# Table of maximum zone-centre phonon frequency without LO shift and density for crystals of two elements

We have now calculated the maximum zone-centre phonon frequency without LO shift and density for 6 crystals of two elements, using HSE12s in the unnamed plane-wave code, and the results are collected in the table.

```json
[
  {"crystal": "Au3Pt (Cu3Au type)", "max. phonon at Γ, no LO shift (cm⁻¹)": 153.4, "density (g/cm³)": 19.3},
  {"crystal": "PtRh3 (Cu3Au type)", "max. phonon at Γ, no LO shift (cm⁻¹)": 238.5, "density (g/cm³)": 15.2},
  {"crystal": "WMo (CsCl type)", "max. phonon at Γ, no LO shift (cm⁻¹)": 193.7, "density (g/cm³)": 14.9},
  {"crystal": "Pd3Pt (Cu3Au type)", "max. phonon at Γ, no LO shift (cm⁻¹)": 221.4, "density (g/cm³)": 14.4},
  {"crystal": "TaMo (CsCl type)", "max. phonon at Γ, no LO shift (cm⁻¹)": 232.1, "density (g/cm³)": 14.0},
  {"crystal": "NbMo (CsCl type)", "max. phonon at Γ, no LO shift (cm⁻¹)": 265.3, "density (g/cm³)": 9.6}
]
```

On the whole, the density goes down as the maximum zone-centre phonon frequency without LO shift goes up, although some crystals may not fit the trend. PtRh3 and Pd3Pt go against this. The maximum zone-centre phonon frequency without LO shift of PtRh3 is higher (238.5 cm⁻¹ versus 221.4 cm⁻¹), but its density, 15.2 g/cm³, is higher than the 14.4 g/cm³ of Pd3Pt.